**On the density and volume per atom of crystals that contain aluminium**

The following table gathers calculated density and volume per atom for 11 crystals that contain aluminium. The calculations were performed in MACE at the MACE-MPA-0+D3(BJ) level. The mean atomic mass depends only on the formula and is therefore not a calculated quantity.

```
crystal     structure  density (g/cm³)  volume per atom (Å³)  mean atomic mass (u)
AlB5N6            R32              2.4                   9.3                 13.76
SrZrAl2O6         R32              5.3                  10.3                 32.88
TiAl2PbO6        Imm2              6.5                  10.4                 40.50
SrAl2SnO6       I-42m              5.7                  10.4                 35.63
Al4C3            R-3m              3.0                  11.4                 20.57
AlGa2In3N6         P1              6.3                  13.2                 49.58
Ti3AlN          Pm-3m              4.5                  13.6                 36.92
AlAs             Pa-3              4.0                  21.0                 50.95
Al2In3P5        I-4m2              3.9                  23.4                 55.33
Al5InAs6         P3m1              4.1                  23.7                 58.27
AlGaIn2Te4       P3m1              5.3                  32.6                104.59
```

- There is a general tendency for the volume per atom to be larger in those crystals whose mean atomic mass is higher.
- Compare TiAl2PbO6 with Al4C3. With 40.50 u against 20.57 u, TiAl2PbO6 has a higher mean atomic mass, yet its volume per atom of 10.4 Å³ is smaller than the 11.4 Å³ of Al4C3.
- At 32.6 Å³, the volume per atom of AlGaIn2Te4 is the largest in the table, whereas that of AlB5N6, at 9.3 Å³, is the smallest.
- If one separates the 4 crystals that contain indium from the others, the mean volume per atom is 23.2 Å³ in the first group and 12.3 Å³ in the second.